**Longitudinal speed of sound and formation energy of crystals that contain phosphorus**

Below are 20 crystals that contain phosphorus with their longitudinal speed of sound and formation energy, each calculated with PET-OMat-S using UPET 0.3.1.

| crystal | structure | longitudinal speed of sound (km/s) | formation energy (eV/atom) |
|---|---|---|---|
| AlSb2P3 | P-3m1 | 5.3 | 0.013 |
| In3P2N | P3m1 | 4.7 | -0.002 |
| GaIn2As2P5 | R3m | 4.4 | -0.008 |
| Zn2Ge2As3P | C2 | 4.9 | -0.168 |
| Al5Sb4P | R3m | 4.9 | -0.192 |
| Al3GaSb3P | R3m | 4.8 | -0.209 |
| Na7Ag2P3 | C2/m | 3.9 | -0.229 |
| GaIn5As3P3 | P31m | 4.3 | -0.235 |
| Ga3In4AsP6 | Cm | 4.9 | -0.289 |
| Ga6SbP5 | P3m1 | 5.3 | -0.326 |
| MgCdSi2P4 | I-4 | 6.3 | -0.328 |
| LiPSe2 | P4/mmm | 4.8 | -0.349 |
| NaAg2PS4 | I-42m | 4.2 | -0.443 |
| Al5As4P | Imm2 | 6.1 | -0.507 |
| CaLi3MnP3 | R-3 | 5.8 | -0.627 |
| Al5GaP2N4 | P31m | 8.4 | -0.815 |
| Nb2AsP | Cm | 6.5 | -0.827 |
| NbVP2 | Imm2 | 7.3 | -0.867 |
| Nb3VP4 | Pmm2 | 7.3 | -0.913 |
| Ta2Nb3P5 | P-6m2 | 6.5 | -0.963 |

The highest formation energy belongs to AlSb2P3, the lowest to Ta2Nb3P5. Where the formation energy is higher, the longitudinal speed of sound is mostly lower. AlSb2P3 runs against this: its formation energy is higher than that of NaAg2PS4 (0.013 eV/atom against -0.443 eV/atom), but its longitudinal speed of sound is higher (5.3 km/s against 4.2 km/s).